### Density and volume per atom for crystals that contain ruthenium

The data cover 10 crystals that contain ruthenium. Their density and volume per atom were computed in VASP at the LDA level. The column with the mean atomic mass comes from the formula alone.

```
crystal     structure  mean atomic mass (u)  density (g/cm³)  volume per atom (Å³)
TiRuSi2        P4/mmm                    51            6.505                  13.1
FeRuTe4          P2/m                   111            8.735                  21.1
Ni2Ru            Amm2                    73           10.788                  11.2
BaCaTiRuO6       Pmmm                    42            6.014                  11.7
TaCoIrRu         Pmmm                   133           16.543                  13.4
PdPtRu2Si2      P-6m2                    93           11.670                  13.3
Ni2RuSi3        P-4m2                    50            6.457                  13.0
Ru2MoB4          Immm                    49            8.986                   9.0
Ca2TiRuO6      P4/mmm                    33            4.876                  11.1
RhRu5           P-6m2                   101           12.800                  13.2
```

As a rule, a higher mean atomic mass comes with a higher density. The trend is clear but not strict. TiRuSi2 and Ru2MoB4 go against this tendency. TiRuSi2 has the higher mean atomic mass of the two (51 u against 49 u). Yet its density is lower (6.505 g/cm³ against 8.986 g/cm³). The lower density of TiRuSi2 comes from the room its atoms take up. Its volume per atom is 13.1 Å³, against 9.0 Å³ for Ru2MoB4. The heavier atoms of TiRuSi2 do not offset this. Density is mass over volume, so this is the entire reason. The highest density in the table belongs to TaCoIrRu, at 16.543 g/cm³. The lowest belongs to Ca2TiRuO6, at 4.876 g/cm³.